Each row is one of 11 films with (100) faces, with its surface energy and work function as calculated with PBE in Quantum ESPRESSO.

| crystal | crystal structure | film | surface energy (J/m²) | work function (eV) |
|---|---|---|---|---|
| PtMo(100) | Pmma | 6.8 Å | 2.331 | 5.1 |
| Pd2SiGe(100) | Pmn2_1 | 3.4 Å | 1.010 | 4.9 |
| NbP(100) | I4_1md | 8.4 Å | 2.678 | 4.6 |
| Co2SiGe(100) | P2_1 | 13.6 Å | 1.435 | 4.5 |
| VWN2(100) | Imm2 | 5.7 Å | 2.581 | 4.4 |
| InSb(100) | I-4m2 | 9.0 Å | 0.323 | 4.4 |
| Al5Co2(100) | C2/m | 12.6 Å | 1.537 | 4.3 |
| WMo(100) | Cmmm | 4.8 Å | 3.808 | 4.1 |
| LaCu2Sn2(100) | P4/nmm | 6.8 Å | 0.938 | 4.0 |
| Al2Pt(100) | I4/mcm | 6.1 Å | 1.395 | 3.8 |
| HfTiN2(100) | P4/nmm | 4.7 Å | 2.671 | 3.5 |

Of all the crystals here, PtMo(100) gives the largest work function, 5.1 eV, and HfTiN2(100) the smallest work function, 3.5 eV. Knowing the surface energy of one of these crystals wouldn't let us guess its work function with any confidence. In surface energy, NbP(100) and HfTiN2(100) are almost level, 2.678 J/m² against 2.671 J/m². In work function they are clearly apart, 4.6 eV against 3.5 eV.